The following data cover 8 crystals that contain barium. For each, the table gives the mean nearest-neighbour distance, shear modulus and elastic constant C11, calculated with PET-MAD-S 1.6 in UPET.

| crystal | structure | mean nearest-neighbour distance (Å) | shear modulus (GPa) | C11 (GPa) |
|---|---|---|---|---|
| BaIn3 | Cu3Au type | 3.5297 | 19.26 | 50.93 |
| BaSrIn6 | Fm-3m | 3.4704 | 20.11 | 52.82 |
| BaLi4P2 | I4_1/amd | 2.5185 | 12.33 | 69.41 |
| BaSrLi2Cl6 | P4/mmm | 2.5958 | 22.35 | 74.97 |
| BaSi2 | P4_332 | 2.7578 | 32.31 | 86.07 |
| BaSrHf2Pt4Bi4 | R3m | 2.8003 | 29.96 | 125.32 |
| Ba3PtO4 | I4/mmm | 2.3100 | 29.36 | 209.12 |
| Ba2LaTaO6 | Fm-3m | 2.2425 | 51.83 | 257.39 |

- The largest mean nearest-neighbour distance in the table belongs to BaIn3 (3.5297 Å). The smallest mean nearest-neighbour distance belongs to Ba2LaTaO6 (2.2425 Å).
- The elastic constant C11 and the mean nearest-neighbour distance tend to run in opposite directions here. Where the elastic constant C11 is higher, the mean nearest-neighbour distance is mostly smaller.
- One exception is BaSrHf2Pt4Bi4. Its elastic constant C11 is higher than that of BaLi4P2 (125.32 GPa against 69.41 GPa), yet its mean nearest-neighbour distance is larger (2.8003 Å against 2.5185 Å).

Whether all of these crystals can be prepared is not something these calculations can answer. Some are known only from calculations.